# Calculated volume per atom and density across crystals that contain magnesium

The table below lists the volume per atom and density of 16 crystals that contain magnesium, all calculated with LDA in GPAW.

```
crystal                volume per atom (Å³)  density (g/cm³)
MgTe (wurtzite)                        32.3              3.9
MgTe (P6_3/mmc)                        30.2              4.2
Mg3BiAs2P (P-6m2)                      28.3              3.9
Mg2PbAsBr3 (P4/mmm)                    26.1              5.2
MgPb3Se4 (Pm-3m)                       26.0              7.7
Mg3Sb2 (C2/m)                          24.9              4.2
MgCdSe2 (P-6m2)                        24.8              4.9
BaMg2P2 (P-3m1)                        23.9              3.4
Mg6BiAs3 (Cm)                          22.0              4.4
MgCdSnS3 (P3m1)                        19.8              4.9
MgBeGe2P4 (I-4)                        19.2              3.3
Li3Mg (Fm-3m)                          19.0              1.0
MgCuSn (half-Heusler)                  18.7              6.1
MgC2 (rutile)                          12.2              2.2
MgGeN2 (Pna2_1)                        11.5              4.5
Mg3ZnO4 (P4/mmm)                        9.1              4.6
```

We find no obvious pattern linking the volume per atom to the density across the table. To get the density, divide the mean atomic mass by the volume per atom. Mass in u over volume in Å³, times 1.6605, yields g/cm³. No crystal here has a volume per atom above that of MgTe (wurtzite), 32.3 Å³, and none falls below that of Mg3ZnO4, 9.1 Å³. The volume per atom barely separates Li3Mg (19.0 Å³) from MgCuSn (18.7 Å³). The density does, with 1.0 g/cm³ against 6.1 g/cm³.